Films that contain rubidium: ionisation energy, electron affinity and minimum direct gap

The table lists the ionisation energy, electron affinity and minimum direct gap of 11 films that contain rubidium, calculated with PBE in CP2K. The crystal structures had been relaxed with PBEsol before these calculations.

```
crystal          crystal structure    film  ionisation energy (eV)  electron affinity (eV)  minimum direct gap (eV)
CsRbTiF6(11-20)               P3m1  12.1 Å                   7.727                   3.211                    4.516
RbK5Cl6(010)                  C2/m  13.4 Å                   5.833                   1.461                    4.373
Rb2K3Cl5(010)                 C2/m  10.7 Å                   5.492                   1.156                    4.336
Rb4HCl3(110)                P4/mmm  16.2 Å                   3.931                   0.836                    3.290
CsRbNiF6(110)                F-43m  12.3 Å                   7.485                   5.900                    1.585
Rb2NiF6(110)                 Fm-3m  11.9 Å                   7.785                   6.232                    1.556
RbNaLi2O2(100)              Pmn2_1   6.9 Å                   2.901                   1.421                    1.487
RbTlO(100)                  P4/nmm  10.2 Å                   3.346                   2.707                    1.238
RbAuO2(100)                   Cmcm  11.8 Å                   3.618                   2.679                    1.227
RbYCdAs2(010)               Cmc2_1   7.5 Å                   3.372                   2.913                    0.461
CsRbPt3S4(110)                Fmm2   5.5 Å                   3.340                   3.067                    0.282
```

The minimum direct gap and the ionisation energy tend to rise together: a larger minimum direct gap usually goes with a higher ionisation energy. The tendency does not hold for RbK5Cl6(010) and Rb2NiF6(110). Although the minimum direct gap of RbK5Cl6(010) is larger (4.373 eV against 1.556 eV), its ionisation energy is lower (5.833 eV against 7.785 eV). The largest minimum direct gap belongs to CsRbTiF6(11-20), at 4.516 eV, while CsRbPt3S4(110) has the smallest, at 0.282 eV.